Below are 11 films that contain sodium with their minimum direct gap and electron affinity, all calculated with PBEsol using GPAW 26.7.0.

| crystal | crystal structure | film | minimum direct gap (eV) | electron affinity (eV) |
|---|---|---|---|---|
| Na2CdCl4(010) | Pbam | 17.7 Å | 3.9 | 3.360 |
| Na3I2Br(11-20) | P-6m2 | 6.5 Å | 3.5 | 2.377 |
| Na2Li3I5(110) | – | 10 Å, Na at the surface | 3.2 | 1.863 |
| NaI(110) | rock salt | 11.3 Å | 3.2 | 2.370 |
| NaNbO3(11-20) | R3c | 11.0 Å | 2.5 | 3.994 |
| Na2S(001) | Pnma | 16.6 Å | 1.9 | 2.011 |
| NaSbTeSe(11-20) | R3m | 4.2 Å | 1.8 | 2.955 |
| NaSb(001) | P2_1/c | 5.5 Å | 1.2 | 2.475 |
| NaInTe2(101) | I4/mcm | 8.1 Å | 1.2 | 3.887 |
| NaS(10-10) | P-62m | 17.5 Å | 1.1 | 3.468 |
| Na3Sb(0001) | P6_3/mmc | 18.9 Å | 0.5 | 2.310 |

In this table, electron affinity and minimum direct gap show no clear relation. For the 3 crystals that contain iodine, the mean electron affinity is 2.203 eV. For the rest it is 3.058 eV. The electron affinity ranges from 1.863 eV for Na2Li3I5(110) to 3.994 eV for NaNbO3(11-20).